We calculated the mean nearest-neighbour distance, surface energy and band gap of 6 films that contain zinc with r2SCAN, using the unnamed code. The values are collected below.

| crystal | crystal structure | film | mean nearest-neighbour distance (Å) | surface energy (J/m²) | band gap (eV) |
|---|---|---|---|---|---|
| ZnSe(11-20) | wurtzite | 4.0 Å | 2.3683 | 0.32 | 3.24 |
| ZnCdSeS(11-20) | R3m | 6.0 Å | 2.4121 | 0.36 | 2.24 |
| SrZnAu5(100) | I-4m2 | 3.6 Å | 2.7890 | 0.97 | 0.00 |
| ZnP2(010) | Pna2_1 | 5.1 Å | 2.2130 | 1.05 | 0.00 |
| MgZn3O4(11-20) | R3m | 8.1 Å | 1.9147 | 1.24 | 2.00 |
| ZnCd3O4(010) | C2/m | 4.9 Å | 2.1020 | 1.51 | 0.00 |

There is a general tendency for the band gap to be smaller in crystals where the surface energy is higher. MgZn3O4(11-20) and SrZnAu5(100) break the pattern. MgZn3O4(11-20) has the higher surface energy, 1.24 J/m² to 0.97 J/m², but its band gap is larger, 2.00 eV to 0.00 eV.